Crystals that contain tellurium and their calculated electronic permittivity, density and effective electron mass

The following values are calculated, not measured: electronic permittivity, density and effective electron mass for 11 crystals that contain tellurium, obtained with r2SCAN in the unnamed plane-wave code.

| crystal | structure | electronic relative permittivity | density (g/cm³) | electron mass (mₑ) |
|---|---|---|---|---|
| Zn5CdTe6 | P31m | 7.6 | 5.63 | 0.11 |
| Mg2ZnHgTe4 | I-42m | 7.1 | 5.22 | 0.14 |
| Mg2ZnHgTe3S | Cm | 6.7 | 5.06 | 0.16 |
| AlAgTeSe | I2_12_12_1 | 6.8 | 5.14 | 0.16 |
| Mg3ZnTe2Se2 | C2 | 5.2 | 3.99 | 0.19 |
| In2TeS2 | I4_1md | 5.3 | 4.34 | 0.25 |
| GaInTeS2 | Cc | 5.6 | 4.29 | 0.27 |
| Ca2Mg4Te3S3 | C2/m | 5.8 | 3.72 | 0.46 |
| AlAgSiTe4 | I-4 | 8.4 | 5.13 | 0.49 |
| Al2TeS2 | I4_1md | 5.1 | 3.17 | 0.52 |
| Al2TeSe4 | I4/m | 7.6 | 4.38 | 0.72 |

- The largest effective electron mass in the table belongs to Al2TeSe4 (0.72 mₑ), and the smallest to Zn5CdTe6 (0.11 mₑ).
- The effective electron mass and the density broadly move in opposite directions. Crystals with a larger effective electron mass mostly have a lower density.
- Compare AlAgSiTe4 with Mg3ZnTe2Se2. The effective electron mass is 0.49 mₑ for AlAgSiTe4 and 0.19 mₑ for Mg3ZnTe2Se2, so it is larger for AlAgSiTe4, yet the density of AlAgSiTe4, 5.13 g/cm³, is higher than the 3.99 g/cm³ of Mg3ZnTe2Se2.
- For the 4 crystals that contain zinc, the effective electron mass averages 0.15 mₑ. The remaining crystals average 0.41 mₑ.

Some of the crystals considered exist only on paper, and calculations of this type do not indicate which of them can be made.